## Defect formation energy and maximum gap near the Fermi level results for point defects in crystals that contain barium

The table below lists the defect formation energy and maximum gap near the Fermi level of 16 point defects in crystals that contain barium, calculated with PBEsol in GPAW.

```
crystal     crystal structure                                      defect  defect formation energy (eV)  max. gap near the Fermi level (eV)
Ba2CuClO2                R-3m            O interstitial, cell of 25 atoms                        -0.701                                1.73
BaSrTiO4                 I4mm         Ba-on-Sr antisite, cell of 35 atoms                         0.238                                1.91
BaBr2                    Pnma                Ba vacancy, cell of 23 atoms                         0.480                                2.31
Ba2ScCuO4              P4/mmm           Sc interstitial, cell of 33 atoms                         0.886                                0.76
BaBrF                  P4/nmm           Br interstitial, cell of 25 atoms                         2.340                                2.98
BaNa2S2                 P-3m1                Na vacancy, cell of 29 atoms                         2.974                                2.98
Ba2In2O5                 Ima2   O vacancy (site 1 of 3), cell of 35 atoms                         3.330                                1.44
BaSb2O6                 P-31m           Sb interstitial, cell of 28 atoms                         4.398                                0.82
Ba2ZrSnO6              P4/mmm           Cu interstitial, cell of 31 atoms                         4.614                                1.38
Ba2HfO4                I4/mmm  O vacancy (next to 1 Hf), cell of 34 atoms                         6.285                                2.98
Ba3Zr2HfO9               Cmmm   O vacancy (site 1 of 4), cell of 29 atoms                         6.668                                2.56
BaSn2PbO6                Amm2                Sn vacancy, cell of 29 atoms                         7.072                                1.17
BaSrTi2O6                Pmm2         Sr-on-Ti antisite, cell of 30 atoms                         7.500                                2.33
BaSrMgTeO6              F-43m                Mg vacancy, cell of 39 atoms                         8.257                                2.72
BaTiO3                   P4mm                Ba vacancy, cell of 29 atoms                         9.055                                2.01
Ba2HfTiO6                Amm2           Ba interstitial, cell of 31 atoms                         9.894                                2.16
```

The maximum gap near the Fermi level of the Ba vacancy in BaBr2 (2.31 eV) was close to that of the Sr-on-Ti antisite in BaSrTi2O6 (2.33 eV), while the defect formation energy differed markedly, at 0.480 eV and 7.500 eV. No clear relation between the maximum gap near the Fermi level and the defect formation energy was found in this table. The mean maximum gap near the Fermi level was 1.84 eV among the 13 crystals that contain oxygen and 2.76 eV among the rest. Each defect was neutral, and the pure elements served as the reservoir for exchanged atoms in the energies.